**Crystals with the rutile structure: band gaps**

Listed below are 8 crystals with the rutile structure together with their band gaps, as calculated in FLEUR at the revPBE level. The crystal structures had been relaxed beforehand with a different method, PBEsol. The column of mean atomic masses needs no calculation, since it comes straight from the formula.

\begin{tabular}{lrr}
\hline
crystal & mean atomic mass (u) & band gap (eV) \\
\hline
SnO2 & 50.2 & 1.044 \\
TiO2 & 26.6 & 1.910 \\
HgH2 & 67.5 & 1.904 \\
RuO2 & 44.4 & 0.000 \\
MgF2 & 20.8 & 7.303 \\
MgCl2 & 31.7 & 4.916 \\
GeO2 & 34.9 & 1.675 \\
MgH2 & 8.8 & 3.852 \\
\hline
\end{tabular}

There is a tendency, rather than a strict rule, for a higher mean atomic mass to accompany a smaller band gap. One case running against this is HgH2, whose mean atomic mass (67.5 u) exceeds that of RuO2 (44.4 u) while its band gap (1.904 eV) is larger than that of RuO2 (0.000 eV). Of the crystals listed, MgF2 has the largest band gap (7.303 eV) and RuO2 the smallest (0.000 eV).